In VASP 6.6.1, with r2SCAN, the minimum direct gaps were calculated for 17 crystals that contain oxygen, and the table reports the results. Before these calculations, all structures were relaxed with PBE. Mean atomic masses in the table follow directly from the formulas and are not results of the calculations.

```
crystal      structure  minimum direct gap (eV)  mean atomic mass (u)
Y2O3              R-3c                    5.174                 45.16
HfO2            P2_1/c                    4.601                 70.16
Sr2HfSi2O8        P4bm                    4.316                 41.38
KLaZr2O6          Amm2                    4.120                 45.64
YNbO4             P2/c                    4.082                 40.97
KZr2BiO6          Pmm2                    3.758                 52.65
TeO2        P2_12_12_1                    3.500                 53.20
Li7AuO4           R-3m                    3.163                 25.80
Ba2TiSnO6        Fm-3m                    3.093                 53.72
LaAlO3            P3m1                    3.085                 42.78
MgZnO2          Pmc2_1                    2.539                 30.42
LaLu2YO6        P4/mmm                    2.521                 67.38
Ca2MgZn3O6          R3                    2.182                 33.05
ZnPdO2            Pmna                    1.492                 50.95
AgBiO2            R-3m                    1.321                 87.21
Na2CdSnO4        P-6m2                    0.961                 42.64
MgHfIn2O6        P-6m2                    0.526                 52.84
```

The minimum direct gap ranges from 0.526 eV for MgHfIn2O6 to 5.174 eV for Y2O3. Between the minimum direct gap and the mean atomic mass, no clear relation can be seen in these results.